Lattice parameter c and maximum atomic spin moment for a set of crystals of space group P4_2nm that contain fluorine

This table contains 14 crystals of space group P4_2nm that contain fluorine together with their lattice parameter c and maximum atomic spin moment, each calculated with PBE+U as implemented in VASP.

| crystal | c (Å) | max. spin moment of an atom (μB) |
|---|---|---|
| NaMnRhF6 | 9.90 | 4.66 |
| InFeF6 | 9.24 | 4.44 |
| NaFeCoF6 | 9.61 | 4.42 |
| VFeAgF6 | 9.96 | 3.79 |
| MnCuF6 | 8.76 | 3.21 |
| NaCrNiF6 | 9.49 | 2.94 |
| ZnCrAgF6 | 9.72 | 2.93 |
| NaCrPdF6 | 9.88 | 2.88 |
| LiCoPdF6 | 9.68 | 2.80 |
| CoAgSbF6 | 10.00 | 2.79 |
| VNiAuF6 | 9.83 | 1.93 |
| NaVZnF6 | 9.69 | 1.90 |
| LiNiRhF6 | 9.30 | 1.84 |
| CoNiF6 | 8.67 | 1.83 |

In this set of crystals, the lattice parameter c does not follow the maximum atomic spin moment in any clear way. The mean lattice parameter c is 9.89 Å over the 3 entries that contain silver and 9.46 Å over all other entries.

It cannot be concluded from these calculations that all of the crystals can be made. Some have not been realized outside computation.